The mean nearest-neighbour distance, density of states near the Fermi level and formation energy of crystals that contain zirconium

We calculate the mean nearest-neighbour distance, density of states near the Fermi level and formation energy of 12 crystals that contain zirconium with rev-vdW-DF2, using VASP, and collect the values in the table below.

| crystal | structure | mean nearest-neighbour distance (Å) | DOS within 0.2 eV of the Fermi level (states/eV per atom) | formation energy (eV/atom) |
|---|---|---|---|---|
| Zr2Mo3Sn2C3 | P3m1 | 2.292 | 0.67 | 0.452 |
| Zr3N | P6_322 | 2.259 | 0.70 | −1.035 |
| Zr3Te4 | R-3m | 2.867 | 0.76 | −0.642 |
| ZrMoCl4 | P2/m | 2.526 | 0.32 | −1.276 |
| ZrMoSnSe6 | P3m1 | 2.661 | 0.27 | −0.642 |
| Zr2Pb2Te3Se3 | Amm2 | 2.797 | 0.23 | −0.689 |
| ZrPt2Te3Se3 | Cm | 2.614 | 0.27 | −0.592 |
| ZrSi2SnC2 | P3m1 | 2.109 | 0.34 | 0.057 |
| ZrWS4 | P2/m | 2.462 | 0.54 | −1.122 |
| Zr3CN2 | I4/mmm | 2.297 | 0.28 | −1.672 |
| ZrTiSeS3 | P3m1 | 2.520 | 0.20 | −1.466 |
| Zr2SnTe6 | P-3m1 | 2.927 | 0.36 | −0.619 |

Comparing the density of states near the Fermi level with the mean nearest-neighbour distance, we see no consistent pattern in this table. The mean nearest-neighbour distance ranges from 2.109 Å for ZrSi2SnC2 to 2.927 Å for Zr2SnTe6.